**Computed band gap and maximum atomic spin moment, crystals that contain oxygen**

The data set covers 6 crystals that contain oxygen. Their band gap and maximum atomic spin moment are computed values, from v2-sregTM calculations run in VASP. The crystal structures had been relaxed beforehand with HSE06, not with the method used for these calculations. The mean atomic mass is not a calculated result. It follows directly from the chemical formula.

| crystal | structure | mean atomic mass (u) | band gap (eV) | max. spin moment of an atom (μB) |
|---|---|---|---|---|
| NaFeAs2O6 | R3 | 32.47 | 0.78 | 3.990 |
| NaFeSb2O6 | R3 | 41.83 | 0.99 | 3.984 |
| NaFeBi2O6 | R3 | 59.28 | 0.31 | 3.984 |
| Ca2LuRuO6 | C2/m | 45.22 | 0.41 | 2.004 |
| Ca2ScRuO6 | C2/m | 32.22 | 0.28 | 1.980 |
| Ba4TiRuO8 | Cmmm | 59.02 | 0.16 | 1.342 |

Of the crystals listed, Ba4TiRuO8 has the smallest band gap (0.16 eV) and NaFeSb2O6 the largest (0.99 eV). Sorting the table by maximum atomic spin moment shows that the band gap is mostly larger where the maximum atomic spin moment is larger, though not in every case. NaFeAs2O6 and NaFeSb2O6 go against this tendency. The maximum atomic spin moment of NaFeAs2O6 is larger (3.990 μB compared with 3.984 μB), but its band gap, at 0.78 eV, is smaller than the 0.99 eV of NaFeSb2O6. For NaFeAs2O6 0.78 eV, NaFeSb2O6 0.99 eV, NaFeBi2O6 0.31 eV, the band gap changes irregularly as the changing element moves down its group.